## Calculated mean nearest-neighbour distance and surface energy of films that contain selenium

Below are calculated mean nearest-neighbour distance and surface energy for 14 films that contain selenium. The values come from PET-OMat-S calculations run in UPET 0.3.1.

```
crystal,crystal structure,film,mean nearest-neighbour distance (Å),surface energy (J/m²)
MgZnSe2(110),I-42d,6.2 Å,2.45,0.396
GaInSe3(11-20),R3c,13.6 Å,2.46,-0.227
Pb3Se2S(001),Immm,19.2 Å,2.97,0.325
YbTlSeS(11-20),R3m,4.2 Å,2.72,0.372
MgSe(11-20),wurtzite,6.3 Å,2.54,0.430
OsSe2(001),Pa-3,8.9 Å,2.42,1.052
HfSiSe(100),P4/nmm,3.6 Å,2.55,0.994
Mg5Se2S3(11-20),R3m,8.2 Å,2.44,0.473
Zn3TeSeS(11-20),P3m1,6.1 Å,2.40,0.259
Zn4SeS3(11-20),P3m1,9.6 Å,2.33,0.341
Pb3Te2Se(10-10),P-3m1,11.8 Å,3.04,0.317
Cd2SeS(100),P4/nmm,8.0 Å,2.60,0.160
TeSe(110),P4/mmm,17.2 Å,2.82,0.054
GaCuSeS(11-20),P3m1,3.9 Å,2.29,0.144
```

Of all entries, the mean nearest-neighbour distance is largest for Pb3Te2Se(10-10), at 3.04 Å, and smallest for GaCuSeS(11-20), at 2.29 Å. The mean nearest-neighbour distance does not follow the surface energy in any clear way.